# Table of surface energy and mean nearest-neighbour distance for films that contain arsenic

The surface energy and mean nearest-neighbour distance shown here for 14 films that contain arsenic come from PET-OMAD-S calculations run in UPET.

```
crystal	crystal structure	film	surface energy (J/m²)	mean nearest-neighbour distance (Å)
KSn2AsBr2(11-20)	P-6m2	6.3 Å	0.326	2.9318
Al3Ga2InAs6(010)	Cm	18.3 Å	0.687	2.4592
CuAgAs2S2(100)	Pmn2_1	7.8 Å	0.377	2.2746
Nb2AsP(100)	Imm2	10.2 Å	2.486	2.4927
Al2GaAs3(100)	Imm2	10.2 Å	0.738	2.4399
Hg2AsI(11-20)	R3m	6.8 Å	0.090	2.5910
Al3In2As5(11-20)	R3m	4.1 Å	0.566	2.4548
GaInAs2(11-20)	P3m1	8.3 Å	0.473	2.5007
Al2In3As5(100)	Imm2	8.4 Å	0.596	2.5176
In2AgAsSe2(100)	I-4m2	10.7 Å	0.430	2.5893
In2AsN(11-20)	P3m1	3.9 Å	0.310	2.1841
TiAsTe(100)	Immm	5.3 Å	1.006	2.6282
Ga2AsP(11-20)	P3m1	3.9 Å	0.600	2.3338
Al6Sb2AsP3(100)	C2	18.4 Å	0.706	2.4220
```

There is no clear connection between the surface energy and the mean nearest-neighbour distance for these crystals.